For 10 crystals of four elements I calculated the maximum atomic spin moment and density of states near the Fermi level with PBE, running the calculations in CP2K 2026.2. The table lists the results. All structures come from an earlier relaxation with PBEsol, and I used them as they were.

```
crystal	max. spin moment of an atom (μB)	DOS within 0.2 eV of the Fermi level (states/eV per atom)
Mg2MnZnO4 (P4mm)	4.88	0.1
La2MnAlO6 (P4/mmm)	3.59	0.1
Ba2FeMoO6 (Fm-3m)	4.24	0.2
YTiAl2O6 (P4/mmm)	1.17	0.2
TaFePb2O6 (P4/mmm)	3.69	0.2
SrMnCO2 (P4/mmm)	2.45	0.3
Hf2CoNi3Si4 (C222)	0.65	0.5
SrCoCO2 (P4/mmm)	0.00	0.7
Ti3Co3SiGe2 (P-62m)	0.00	0.8
MnCoNi2B2 (Cm)	2.67	0.9
```

Crystals with a larger maximum atomic spin moment mostly have a lower density of states near the Fermi level. MnCoNi2B2 has a larger maximum atomic spin moment than Hf2CoNi3Si4 (2.67 μB against 0.65 μB), yet its density of states near the Fermi level is higher (0.9 states/eV per atom against 0.5 states/eV per atom). The tendency likewise fails for Ba2FeMoO6 against La2MnAlO6. The maximum atomic spin moment is larger for Ba2FeMoO6 (4.24 μB) than for La2MnAlO6 (3.59 μB), while the density of states near the Fermi level is higher for Ba2FeMoO6 (0.2 states/eV per atom) than for La2MnAlO6 (0.1 states/eV per atom). Of the crystals in the table, 4 contain cobalt. Their mean density of states near the Fermi level is 0.7 states/eV per atom, while the others average 0.2 states/eV per atom.